Calculated effective electron mass, lattice parameter a and band gap of crystals with the cubic perovskite structure

Calculated values (r2SCAN, VASP) of the effective electron mass, lattice parameter a and band gap are listed for 12 crystals with the cubic perovskite structure. The column of mean atomic mass is derived from the formula alone.

```
crystal  electron mass (mₑ)   a (Å)  mean atomic mass (u)  band gap (eV)
LiZnF3                 0.53  3.9700                  25.9           3.83
NaZnF3                 0.48  3.9851                  29.1           3.96
CaZrO3                 0.53  4.1146                  35.9           3.88
KNbO3                  0.41  3.9961                  36.0           1.93
CaSnO3                 0.25  4.0195                  41.4           2.54
RbZnF3                 0.44  4.1101                  41.6           4.60
CsGeCl3                0.17  5.2663                  62.4           0.99
TaAgO3                 0.36  3.9626                  67.4           2.34
RbPbCl3                0.28  5.6478                  79.8           2.45
LiPbBr3                0.22  5.8910                  90.8           2.00
NaGeI3                 0.07  5.8415                  95.3           0.37
TlPbBr3                0.61  5.8729                 130.3           1.90
```

Range of the band gap: from 0.37 eV for NaGeI3 to 4.60 eV for RbZnF3. Crystals with a larger band gap mostly have a lower mean atomic mass. This does not hold for RbZnF3 and LiZnF3. The band gap of RbZnF3, 4.60 eV, exceeds the 3.83 eV of LiZnF3, but the mean atomic mass of RbZnF3 is higher: 41.6 u against 25.9 u. The 3 crystals that contain fluorine have a mean band gap of 4.13 eV, the others one of 2.04 eV.